## Poisson's ratio, mean nearest-neighbour distance, longitudinal speed of sound and transverse speed of sound in crystals of space group P2_1/c

Below are 9 crystals of space group P2_1/c. For each, the Poisson's ratio, mean nearest-neighbour distance, longitudinal speed of sound and transverse speed of sound are given. The values come from rigid-ion Morse calculations in LAMMPS.

```
crystal,Poisson's ratio,mean nearest-neighbour distance (Å),longitudinal speed of sound (km/s),transverse speed of sound (km/s)
Sc2ZnSiO6,0.28,1.891,8.119,4.51
ZrSnO4,0.27,2.074,8.115,4.55
MgSc2GeO6,0.26,1.934,7.926,4.51
ZrO2,0.24,2.110,7.865,4.58
GeSnO4,0.30,1.910,7.637,4.09
Zn2SiSnO6,0.28,1.889,7.169,3.93
BaZrAl2O6,0.29,1.839,7.117,3.88
Ca2SiO4,0.35,1.806,6.195,2.95
Ca2GeO4,0.30,1.883,5.592,3.00
```

In most cases a higher transverse speed of sound goes with a lower Poisson's ratio. This is a tendency, not a law. Compare GeSnO4 and BaZrAl2O6. The transverse speed of sound of GeSnO4 is higher: 4.09 km/s against 3.88 km/s. But its Poisson's ratio is higher: 0.30 against 0.29. Split the table. The 3 crystals that contain zirconium average 0.27 in Poisson's ratio. The others average 0.29. The calculations describe each crystal but not its preparation. Some of these crystals are purely theoretical.